### Crystals of space group P-43m: Poisson's ratio and transverse speed of sound

For 8 crystals of space group P-43m the table gives Poisson's ratio and transverse speed of sound, each value calculated at the PET-MAD-S 1.6 level with UPET.

```
crystal,Poisson's ratio,transverse speed of sound (km/s)
Ga3BP4,0.218,4.055
Ga4Sb3P,0.251,2.478
Mg4Cu3AuSn4,0.257,2.471
Zn4SeS3,0.299,2.722
Cd4Te3Se,0.346,1.552
Cd4SeS3,0.384,1.711
Na3Ag5Se4,0.386,1.396
Hg4SeS3,0.389,1.284
```

Of all the crystals here, the transverse speed of sound is highest for Ga3BP4 (4.055 km/s) and lowest for Hg4SeS3 (1.284 km/s). Looking across the table, a higher transverse speed of sound tends to come with a lower Poisson's ratio. Compare Zn4SeS3 with Ga4Sb3P. The transverse speed of sound is higher for Zn4SeS3 (2.722 km/s against 2.478 km/s), but the Poisson's ratio of Zn4SeS3 is higher (0.299 against 0.251). In Zn4SeS3 2.722 km/s, Cd4SeS3 1.711 km/s, Hg4SeS3 1.284 km/s, one element steps down its group while the rest stay put, and each step lowers the transverse speed of sound.